### Density and mean nearest-neighbour distance for a set of crystals that contain actinium

Calculations with PET-OMat-S in UPET provided the density and mean nearest-neighbour distance of 15 crystals that contain actinium, which are summarized in the table below.

| crystal | density (g/cm³) | mean nearest-neighbour distance (Å) |
|---|---|---|
| AcN (wurtzite) | 7.95 | 2.5448 |
| AcCl3 (P6_3/m) | 4.66 | 3.0548 |
| AcBr3 (P6_3/m) | 5.59 | 3.2128 |
| Ac4CuHgGe2 (R-3m) | 9.14 | 3.3110 |
| Ac4LiHgGe2 (R-3m) | 8.42 | 3.3827 |
| Ac4MgHgGe2 (R-3m) | 8.39 | 3.4215 |
| AcI3 (P6_3/m) | 5.82 | 3.4309 |
| Ac4CdHgGe2 (R-3m) | 9.00 | 3.4367 |
| Ac3Si (P6_3/mmc) | 8.60 | 3.4481 |
| Ac2ZnSn (Heusler) | 8.19 | 3.4762 |
| Ac3Ge (P6_3/mmc) | 8.91 | 3.5069 |
| Ac2ZnPb (Heusler) | 9.01 | 3.5162 |
| Ac3In (P6_3/mmc) | 8.56 | 3.6371 |
| AcLa (P4/mmm) | 7.42 | 3.8541 |
| Ac3La (Cu3Au type) | 7.92 | 3.9310 |

- For these crystals, knowing the mean nearest-neighbour distance says little about the density.
- Each step down the group in the series AcCl3 3.0548 Å, AcBr3 3.2128 Å, AcI3 3.4309 Å brings a higher value of the mean nearest-neighbour distance.
- The largest mean nearest-neighbour distance in the table belongs to Ac3La, at 3.9310 Å, and the smallest to AcN, at 2.5448 Å.